The table below lists the lattice parameter a and elastic constant C12 of 6 crystals with the spinel structure that contain sulfur, which we calculate with PET-OMat-S in UPET 0.3.1.

| crystal | a (Å) | C12 (GPa) |
|---|---|---|
| In2CdS4 | 11.0214 | 55.69 |
| Cr2CdS4 | 10.3174 | 67.56 |
| ZnIn2S4 | 10.7401 | 54.46 |
| Al2CdS4 | 10.3689 | 70.29 |
| Ga2CdS4 | 10.5272 | 64.40 |
| In2FeS4 | 10.6714 | 55.64 |

Al2CdS4 shows the highest elastic constant C12 in the table, at 70.29 GPa, while ZnIn2S4 has the lowest, at 54.46 GPa. Crystals with a larger lattice parameter a mostly have a lower elastic constant C12. One departure is seen for In2CdS4, whose lattice parameter a of 11.0214 Å is larger than the 10.7401 Å of ZnIn2S4, while its elastic constant C12 of 55.69 GPa is higher than the 54.46 GPa of ZnIn2S4.